## Point defects in crystals that contain platinum compared by change in volume per atom, substitution energy, distance to the site's neighbours and density of states near the Fermi level

The table lists change in volume per atom, substitution energy, distance to the site's neighbours and density of states near the Fermi level for 10 point defects in crystals that contain platinum. All values were calculated with LDA in the unnamed code.

| crystal | crystal structure | defect | change in volume (%) | substitution energy (eV) | mean distance to neighbours (Å) | DOS within 0.4 eV of the Fermi level (states/eV per atom) |
|---|---|---|---|---|---|---|
| BaPtP | P2_13 | Se-doped, cell of 48 atoms | 0.722 | 0.176 | 2.53 | 0.40 |
| NiPtSi2 | Pmn2_1 | Zn-doped, cell of 32 atoms | 1.577 | 2.002 | 2.63 | 0.31 |
| Pt2SiGe | Pmc2_1 | Ga-doped, cell of 32 atoms | -0.283 | -0.718 | 2.63 | 0.24 |
| FeNiPt2 | P4/mmm | Ga-doped, cell of 32 atoms | 0.772 | -0.839 | 2.67 | 1.00 |
| PtSn2 | fluorite | Al-doped, cell of 24 atoms | -1.868 | -0.593 | 2.67 | 0.34 |
| MnFeNiPt | P4mm | Ag-doped, cell of 32 atoms | 1.429 | 0.671 | 2.63 | 1.00 |
| MnPt3 | Cu3Au type | Ga-doped, cell of 32 atoms | 0.153 | -0.824 | 2.73 | 0.80 |
| PdPtSi2 | Pmc2_1 | As-doped, cell of 32 atoms | 0.965 | 0.989 | 2.64 | 0.27 |
| Al4CuPt | R-3m | Cd-doped, cell of 24 atoms | 1.576 | 1.199 | 2.60 | 0.34 |
| Mg2TaPt3 | P4/mmm | Cd-doped, cell of 24 atoms | 0.858 | 0.856 | 2.81 | 0.41 |

No crystal in the table exceeds Zn-doped NiPtSi2 in change in volume per atom, at 1.577 %. None falls below Al-doped PtSn2, at -1.868 %. Where the substitution energy is higher, the change in volume per atom is mostly larger too.

Compare Al-doped PtSn2 with Ga-doped FeNiPt2. The substitution energy is -0.593 eV for Al-doped PtSn2 and -0.839 eV for Ga-doped FeNiPt2. The change in volume per atom is -1.868 % and 0.772 %. So Al-doped PtSn2 has the higher substitution energy and yet the smaller change in volume per atom. Of the crystals, 3 contain nickel. Their mean change in volume per atom is 1.259 %, against 0.303 % for the others.

The energies are for neutral defects, with atoms exchanged with the pure elements.